In this experiment 8 crystals that contain oxygen were calculated with PBE+D4 in CP2K, and their effective hole mass and volume per atom are set out below.

| crystal | structure | hole mass (mₑ) | volume per atom (Å³) |
|---|---|---|---|
| LuPO4 | P6_222 | 4.04 | 13.8 |
| NaBrO3 | P2_13 | 8.17 | 15.5 |
| Al2SiO5 | Pnma | 2.44 | 10.5 |
| AlGaO3 | R3m | 0.77 | 9.8 |
| Bi2SeO2 | I4/mmm | 0.49 | 18.6 |
| AlGaAg2O4 | Pc | 2.94 | 13.2 |
| NaBiO2 | C2/c | 0.45 | 15.4 |
| Al2O3 | R3m | 0.78 | 9.1 |

No crystal in the table exceeds Bi2SeO2 in volume per atom (18.6 Å³), and none falls below Al2O3 (9.1 Å³). Between volume per atom and effective hole mass the table reveals no consistent trend. For the 4 crystals that contain aluminium, the mean volume per atom comes to 10.7 Å³. The remaining crystals average 15.8 Å³.